## Mean nearest-neighbour distance and density of crystals that contain indium

Here we have calculated the mean nearest-neighbour distance and density for 14 crystals that contain indium, using PBE as the method and VASP as the program, and collected the results in a table.

```
crystal       structure  mean nearest-neighbour distance (Å)  density (g/cm³)
AlIn3Sb4             Pm                                 2.79             5.11
InAg2              Pmm2                                 2.95             9.05
Ga3InAs4             Pm                                 2.51             5.14
LiInW2O8             P2                                 1.90             7.08
Sc3InN4            Fmmm                                 2.25             5.32
In2CuAu           P-3m1                                 2.71             9.54
Al2InN3           I-4m2                                 1.96             4.76
KIn2AgSe4           I-4                                 2.71             4.46
MgIn2N2F2         F-43m                                 2.09             5.01
AlIn4P5             R3m                                 2.51             4.22
AlIn5Sb6           P3m1                                 2.83             5.20
In3P2N             P3m1                                 2.38             5.10
In4As3P             R3m                                 2.64             5.15
Sr3Ca5In2Bi2       Fmm2                                 3.30             4.17
```

For these crystals, the mean nearest-neighbour distance varies without any clear link to the density. Looking only at the density, we could hardly tell AlIn4P5 (4.22 g/cm³) from Sr3Ca5In2Bi2 (4.17 g/cm³). Their mean nearest-neighbour distance, on the other hand, is clearly different, with 2.51 Å and 3.30 Å. Reading down the column, we find that the density is highest for In2CuAu, at 9.54 g/cm³, and lowest for Sr3Ca5In2Bi2, at 4.17 g/cm³.

Keep in mind that PBE tends to overestimate volumes a little, which makes the densities come out slightly too low.